VASP was used to calculate the minimum direct gaps of 10 crystals of three elements with MS2, and the results were entered in the table. Before these calculations, each structure was relaxed with r2SCAN+D3(BJ). The mean atomic mass is listed for reference. It was not computed. It is fixed by the formula.

```
crystal           minimum direct gap (eV)  mean atomic mass (u)
Cd2I3Cl (R-3m)                       2.29                 106.8
ZrHf4Se10 (C2/m)                     0.96                 106.3
W4Se5S3 (Pm)                         1.39                 102.2
Ga2TeSe (P3m1)                       0.83                  86.5
HfPtS4 (P2/m)                        1.30                  83.6
WSnS4 (P-6m2)                        1.29                  71.8
WMoS4 (P-6m2)                        1.48                  68.0
SbI3Cl8 (P-1)                        1.64                  65.5
ZnSn5O6 (P4mm)                       1.17                  62.9
MgSn5O6 (P4mm)                       1.38                  59.5
```

Now compare minimum direct gap and mean atomic mass. In this table there is no clear relation between them.